Listed below are 10 films that contain cobalt together with their mean nearest-neighbour distance and maximum atomic spin moment, as calculated in VASP at the PBE level.

| crystal | crystal structure | film | mean nearest-neighbour distance (Å) | max. spin moment of an atom (μB) |
|---|---|---|---|---|
| CoPd(11-20) | R-3m | 8.0 Å | 2.51 | 2.046 |
| FeCoPd(0001) | – | 12 Å, Pd at the surface | 2.50 | 2.722 |
| Al2CoNi(100) | I4/mmm | 8.1 Å | 2.44 | 0.219 |
| Fe4Co(001) | I4/mmm | 21.4 Å | 2.45 | 2.916 |
| Co2Pd3(001) | – | 10 Å, Co at the surface | 2.59 | 2.101 |
| CoPt(10-10) | R-3m | 3.9 Å | 2.49 | 2.057 |
| FeCo2Pt3(010) | C2/m | 5.7 Å | 2.63 | 3.215 |
| CoRh(11-20) | WC type | 9.3 Å | 2.50 | 2.071 |
| FeCo(11-20) | R-3m | 7.6 Å | 2.42 | 2.916 |
| Al2Co(10-10) | P-3m1 | 4.8 Å | 2.47 | 1.565 |

Of the crystals listed, FeCo2Pt3(010) has the largest maximum atomic spin moment (3.215 μB) and Al2CoNi(100) the smallest (0.219 μB). The mean nearest-neighbour distance and the maximum atomic spin moment show no obvious connection across these crystals. If we separate out the 4 crystals that contain iron, their mean maximum atomic spin moment comes to 2.942 μB, compared with 1.676 μB for the rest.